We calculated the density of states near the Fermi level and work function of 10 films with (001) faces with PBE in VASP. The table collects the results.

| crystal | crystal structure | film | DOS within 0.2 eV of the Fermi level (states/eV per atom) | work function (eV) |
|---|---|---|---|---|
| AlPd(001) | P2_13 | 9.8 Å | 0.33 | 4.35 |
| MgAl2Cu(001) | Cmcm | 7.1 Å | 0.37 | 3.93 |
| VB(001) | Cmcm | 10.4 Å | 0.48 | 3.96 |
| WB(001) | Cmcm | 9.3 Å | 0.60 | 4.51 |
| HfNbO4(001) | P2_1/c | 8.0 Å | 0.62 | 3.47 |
| TaW2(001) | Fmmm | 13.6 Å | 0.63 | 4.81 |
| Ti2Ru2SiC(001) | – | 7 Å, C at the surface | 0.71 | 3.15 |
| TiSe(001) | Pnma | 6.3 Å | 0.97 | 3.99 |
| Mn2Fe5(001) | – | 10 Å, Mn at the surface | 1.07 | 3.80 |
| Ni2Pt3(001) | – | 10 Å, Ni at the surface | 1.50 | 4.63 |

The work function ranges from 3.15 eV for Ti2Ru2SiC(001) to 4.81 eV for TaW2(001). In this set, the work function does not follow the density of states near the Fermi level in any clear way. For HfNbO4(001) and TaW2(001), the density of states near the Fermi level is almost the same (0.62 states/eV per atom, 0.63 states/eV per atom), while the work function differs clearly (3.47 eV, 4.81 eV).